Band gaps for a set of crystals that contain chlorine

The following table gathers 11 crystals that contain chlorine, together with their band gaps as calculated at the TPSS level in Quantum ESPRESSO 7.5. Before these calculations, all structures were relaxed with a different method, r2SCAN. The mean atomic mass in the table is not a result of the calculations, since it follows directly from the chemical formula.

\begin{tabular}{lrr}
\hline
crystal & band gap (eV) & mean atomic mass (u) \\
\hline
CsCu2Cl3 (Cmcm) & 2.143 & 61.1 \\
K2PtCl4 (P4/mmm) & 1.992 & 59.3 \\
Cs2NaLaCl6 (P4/mmm) & 4.027 & 64.0 \\
CsCdCl3 (cubic perovskite) & 2.077 & 70.3 \\
K2NiCl4 (P4/mmm) & 0.487 & 39.8 \\
CsNaCl2 (Cmcm) & 5.260 & 56.7 \\
AlCl3 (ReO3 type) & 1.201 & 33.3 \\
CaBrCl (P2/m) & 5.117 & 51.8 \\
NaAuCl2 (P4/mmm) & 0.000 & 72.7 \\
KNaCl2 (P4/mmm) & 5.210 & 33.2 \\
CsNiCl3 (P6\_3/mmc) & 1.546 & 59.6 \\
\hline
\end{tabular}

As for the band gap, the two ends of the range are marked by CsNaCl2 with 5.260 eV and by NaAuCl2 with 0.000 eV. The band gap and the mean atomic mass do not appear to be related in any clear way for these crystals. Compare CaBrCl and KNaCl2: their band gap is almost the same (5.117 eV and 5.210 eV), but their mean atomic mass clearly differs, 51.8 u against 33.2 u.